**Table of basal-plane thermal expansion coefficient at 300 K, refractive index and isotopically pure lattice thermal conductivity at 300 K for crystals that contain phosphorus**

Listed here are 6 crystals that contain phosphorus together with their basal-plane thermal expansion coefficient at 300 K, refractive index and isotopically pure lattice thermal conductivity at 300 K. All values were obtained from PBEsol calculations carried out in Quantum ESPRESSO.

| crystal | basal-plane thermal expansion coefficient at 300 K (×10⁻⁶/K) | long-wavelength refractive index | lattice thermal conductivity at 300 K, single isotopes (W/(m K)) |
|---|---|---|---|
| AlBP2 (R3m) | 5 | 3.15 | 62 |
| GaAlP2 (P3m1) | 4 | 3.08 | 50 |
| AlInP2 (P3m1) | 3 | 3.07 | 36 |
| BP (wurtzite) | 3 | 3.04 | 472 |
| AlP (wurtzite) | 3 | 2.90 | 78 |
| BPO4 (I-4) | 12 | 1.62 | 48 |

A trend linking the refractive index to the basal-plane thermal expansion coefficient at 300 K cannot be discerned among these values.